## The lattice parameter a and formation energy of crystals of space group Cmm2 that contain iridium

What follows is a table of 9 crystals of space group Cmm2 that contain iridium, each given with its lattice parameter a and formation energy. None of these figures was measured: they come from calculations with LDA, carried out in VASP 6.6.1.

| crystal | a (Å) | formation energy (eV/atom) |
|---|---|---|
| Al7CoCu4Ir4 | 5.04 | −0.542 |
| IrRu2MoO8 | 6.40 | −1.621 |
| VIrRu2O8 | 6.32 | −1.715 |
| NbIrRu2O8 | 6.41 | −1.799 |
| TiIrRu2O8 | 6.33 | −1.847 |
| TaIr2WO8 | 6.52 | −1.961 |
| Hf2VIrO8 | 6.58 | −2.902 |
| Hf2NbIrO8 | 6.68 | −3.004 |
| Hf2TaIrO8 | 6.68 | −3.042 |

Where the formation energy is higher, the lattice parameter a is generally smaller. The tendency does not hold everywhere. For IrRu2MoO8, the formation energy is −1.621 eV/atom, above the −1.715 eV/atom of VIrRu2O8, but the lattice parameter a of IrRu2MoO8, 6.40 Å, is larger than that of VIrRu2O8, 6.32 Å. The 3 crystals that contain hafnium have a mean lattice parameter a of 6.65 Å, the others one of 6.17 Å.